# Calculated elastic constant C11, maximum zone-centre phonon frequency without LO shift and mean nearest-neighbour distance of crystals that contain oxygen

MACE 0.3.16 calculations with MACE-MPA-0 give the elastic constant C11, maximum zone-centre phonon frequency without LO shift and mean nearest-neighbour distance listed here for 11 crystals that contain oxygen.

| crystal | C11 (GPa) | max. phonon at Γ, no LO shift (cm⁻¹) | mean nearest-neighbour distance (Å) |
|---|---|---|---|
| NbO (Pm-3m) | 457.37 | 449.3 | 2.12 |
| HfVO4 (I4_1md) | 388.51 | 760.9 | 1.96 |
| CaTi2SnO6 (Fm-3m) | 324.66 | 833.3 | 2.12 |
| Ti6NO2 (P-31m) | 303.16 | 485.9 | 2.08 |
| LiMg6InO8 (P4/mmm) | 255.64 | 642.0 | 2.09 |
| FeCuSn2O6 (R3) | 229.08 | 575.2 | 2.07 |
| CeLuO3 (P3m1) | 199.37 | 455.1 | 2.27 |
| Li2VBiO6 (R3) | 170.65 | 713.0 | 1.95 |
| CaGa2Si2O8 (P-3c1) | 162.17 | 1144.8 | 1.72 |
| CdCuC2O6 (R-3) | 124.59 | 1322.7 | 1.49 |
| MgMoO4 (I4_1/amd) | 119.02 | 916.3 | 1.84 |

The highest elastic constant C11 belongs to NbO (457.37 GPa), the lowest to MgMoO4 (119.02 GPa). Crystals with a larger mean nearest-neighbour distance mostly have a higher elastic constant C11 as well. The trend fails for CeLuO3 against HfVO4. Mean nearest-neighbour distance: 2.27 Å and 1.96 Å. Elastic constant C11: 199.37 GPa and 388.51 GPa. So CeLuO3 has the larger mean nearest-neighbour distance, yet its elastic constant C11 is lower. With almost equal mean nearest-neighbour distance (1.96 Å and 1.95 Å), HfVO4 and Li2VBiO6 still differ in elastic constant C11, at 388.51 GPa and 170.65 GPa.